# Fermi velocity and formation energy for crystals that contain copper

I ran rev-vdW-DF2 calculations in Quantum ESPRESSO for 7 crystals that contain copper, and the table gives the resulting Fermi velocity and formation energy. Unlike the other columns, the mean atomic mass is taken from the formula rather than from any calculation.

```
crystal,structure,mean atomic mass (u),mean Fermi velocity (×10⁵ m/s),formation energy (eV/atom)
GaCuTeSe,I4mm,85.0,6.8,-0.12
CuAgSn2,P4mm,102.2,8.7,0.08
CuI2,C2/m,105.8,4.8,-0.37
CuSe,P4/nmm,71.3,4.4,-0.07
CuBr2,C2/m,74.5,3.5,-0.51
In2CuAg,P4mm,100.3,9.8,0.09
CuPbTeS,R3m,107.6,6.0,-0.11
```

CuBr2 shows the lowest Fermi velocity (3.5 ×10⁵ m/s), and In2CuAg the highest (9.8 ×10⁵ m/s). As a rule, though not without exceptions, a higher formation energy goes together with a higher Fermi velocity in this table. One departure from the trend: CuSe has a higher formation energy than GaCuTeSe (-0.07 eV/atom versus -0.12 eV/atom), while its Fermi velocity is lower (4.4 ×10⁵ m/s versus 6.8 ×10⁵ m/s).